The work function, maximum atomic spin moment and surface energy below were calculated for 7 films that contain molybdenum with PBEsol, using VASP.

```json
[
  {"crystal": "GaMo4S8(001)", "crystal structure": "F-43m", "film": "14.5 Å", "work function (eV)": 5.0, "max. spin moment of an atom (μB)": 0.1, "surface energy (J/m²)": 0.528},
  {"crystal": "NaMoF6(001)", "crystal structure": "Fm-3m", "film": "12.5 Å", "work function (eV)": 5.4, "max. spin moment of an atom (μB)": 0.9, "surface energy (J/m²)": 0.079},
  {"crystal": "Co2NiMo2(110)", "crystal structure": "I4/mmm", "film": "3.7 Å", "work function (eV)": 4.5, "max. spin moment of an atom (μB)": 1.4, "surface energy (J/m²)": 2.795},
  {"crystal": "FeMoSi2(100)", "crystal structure": "P2_1", "film": "13.9 Å", "work function (eV)": 4.0, "max. spin moment of an atom (μB)": 1.5, "surface energy (J/m²)": 2.978},
  {"crystal": "K2MoCl6(111)", "crystal structure": "Fm-3m", "film": "11.2 Å", "work function (eV)": 5.1, "max. spin moment of an atom (μB)": 1.6, "surface energy (J/m²)": 0.071},
  {"crystal": "Fe2MoB4(001)", "crystal structure": "Immm", "film": "18.8 Å", "work function (eV)": 4.7, "max. spin moment of an atom (μB)": 1.6, "surface energy (J/m²)": 2.734},
  {"crystal": "FeMo2(11-20)", "crystal structure": "CdI2 type", "film": "4.3 Å", "work function (eV)": 4.7, "max. spin moment of an atom (μB)": 2.2, "surface energy (J/m²)": 2.813}
]
```

Crystals with a larger work function mostly have a lower surface energy. Compare NaMoF6(001) with K2MoCl6(111). With 5.4 eV, NaMoF6(001) has the larger work function (against 5.1 eV), yet its surface energy of 0.079 J/m² is higher than the 0.071 J/m² of K2MoCl6(111). The highest surface energy belongs to FeMoSi2(100) (2.978 J/m²), the lowest to K2MoCl6(111) (0.071 J/m²).